Density and mean nearest-neighbour distance of crystals of two elements

We calculated the density and mean nearest-neighbour distance of 12 crystals of two elements with HSE06, using the unnamed plane-wave code. The results are shown in the table below. The column with the mean atomic mass is different from the others, because it depends only on the formula and not on any calculation.

| crystal | density (g/cm³) | mean nearest-neighbour distance (Å) | mean atomic mass (u) |
|---|---|---|---|
| HfO2 (P4_2/nmc) | 10.54 | 2.064 | 70 |
| Mg3N2 (R-3c) | 2.82 | 2.086 | 20 |
| ScN (P4_2/mnm) | 3.32 | 2.087 | 29 |
| PdSi2 (Pnnm) | 5.76 | 2.393 | 54 |
| RuGe2 (I4/mcm) | 8.93 | 2.540 | 82 |
| AlCu3 (Cu3Au type) | 7.24 | 2.604 | 54 |
| CuPd2 (I4/mmm) | 10.93 | 2.649 | 92 |
| FeSn (CsCl type) | 9.97 | 2.663 | 87 |
| TiIr7 (Fm-3m) | 20.61 | 2.708 | 174 |
| NbPd7 (I4/mmm) | 11.54 | 2.733 | 105 |
| Ti2Sn (P6_3/mmc) | 6.62 | 2.746 | 71 |
| CdTe (NiAs type) | 7.02 | 3.050 | 120 |

The crystal with the largest mean nearest-neighbour distance is CdTe (3.050 Å), and the one with the smallest mean nearest-neighbour distance is HfO2 (2.064 Å). There is a tendency in the table: where the mean atomic mass is higher, the mean nearest-neighbour distance is usually larger as well. It is a tendency, not a strict law, so some crystals may not follow it. CuPd2 does not follow this pattern. Its mean atomic mass of 92 u is higher than the 71 u of Ti2Sn, yet its mean nearest-neighbour distance, 2.649 Å, is smaller than that of Ti2Sn (2.746 Å). A second exception appears when we compare HfO2 with ScN. The mean atomic mass of HfO2 is 70 u, against 29 u for ScN, yet its mean nearest-neighbour distance of 2.064 Å is smaller than the 2.087 Å of ScN. HfO2 and Ti2Sn have nearly the same mean atomic mass, 70 u and 71 u, but their mean nearest-neighbour distance differs clearly: 2.064 Å against 2.746 Å.